Calculated electron affinity, band gap and ionisation energy for films that contain sulfur

The table below lists the electron affinity, band gap and ionisation energy of 13 films that contain sulfur, all calculated with LAK in VASP. For every crystal, the structure entering these calculations had first been relaxed with r2SCAN.

```json
[
  {"crystal": "Zn2BeS3(11-20)", "crystal structure": "P3m1", "film": "7.3 Å", "electron affinity (eV)": 2.80, "band gap (eV)": 3.802, "ionisation energy (eV)": 6.60},
  {"crystal": "ZnS(110)", "crystal structure": "zinc blende", "film": "11.6 Å", "electron affinity (eV)": 3.21, "band gap (eV)": 3.251, "ionisation energy (eV)": 6.46},
  {"crystal": "Be4CdSe2S3(11-20)", "crystal structure": "R3m", "film": "7.2 Å", "electron affinity (eV)": 3.13, "band gap (eV)": 3.237, "ionisation energy (eV)": 6.37},
  {"crystal": "Na2S(111)", "crystal structure": "antifluorite", "film": "7.5 Å", "electron affinity (eV)": 1.35, "band gap (eV)": 2.946, "ionisation energy (eV)": 4.30},
  {"crystal": "Li2GePbS4(100)", "crystal structure": "I-42m", "film": "16.2 Å", "electron affinity (eV)": 4.27, "band gap (eV)": 2.343, "ionisation energy (eV)": 6.62},
  {"crystal": "ZnHgS2(11-20)", "crystal structure": "R3m", "film": "7.9 Å", "electron affinity (eV)": 4.29, "band gap (eV)": 1.922, "ionisation energy (eV)": 6.22},
  {"crystal": "Cd2TeS(11-20)", "crystal structure": "R3m", "film": "8.7 Å", "electron affinity (eV)": 3.89, "band gap (eV)": 1.903, "ionisation energy (eV)": 5.79},
  {"crystal": "MgHg2S3(11-20)", "crystal structure": "P3m1", "film": "6.2 Å", "electron affinity (eV)": 4.19, "band gap (eV)": 1.867, "ionisation energy (eV)": 6.05},
  {"crystal": "CdHgSeS(11-20)", "crystal structure": "P3m1", "film": "8.5 Å", "electron affinity (eV)": 4.36, "band gap (eV)": 1.675, "ionisation energy (eV)": 6.03},
  {"crystal": "Ga2SeS(100)", "crystal structure": "Pmn2_1", "film": "9.3 Å", "electron affinity (eV)": 3.93, "band gap (eV)": 1.534, "ionisation energy (eV)": 5.47},
  {"crystal": "Pb2TeS(11-20)", "crystal structure": "R-3m", "film": "8.9 Å", "electron affinity (eV)": 3.30, "band gap (eV)": 1.504, "ionisation energy (eV)": 4.80},
  {"crystal": "MgCdS2(11-20)", "crystal structure": "R-3m", "film": "15.2 Å", "electron affinity (eV)": 3.95, "band gap (eV)": 1.477, "ionisation energy (eV)": 5.43},
  {"crystal": "Cd4PbS5(010)", "crystal structure": "C2/m", "film": "7.8 Å", "electron affinity (eV)": 3.99, "band gap (eV)": 1.296, "ionisation energy (eV)": 5.28}
]
```

In most cases, a larger band gap goes together with a higher ionisation energy. One deviation concerns Na2S(111) and CdHgSeS(11-20), where the band gap is larger for Na2S(111) (2.946 eV, compared with 1.675 eV for CdHgSeS(11-20)) but the ionisation energy of Na2S(111) (4.30 eV) is lower than that of CdHgSeS(11-20) (6.03 eV). The smallest band gap is found for Cd4PbS5(010) (1.296 eV), the largest band gap for Zn2BeS3(11-20) (3.802 eV). The 3 crystals that contain zinc have a mean band gap of 2.992 eV, compared with 1.978 eV for the rest.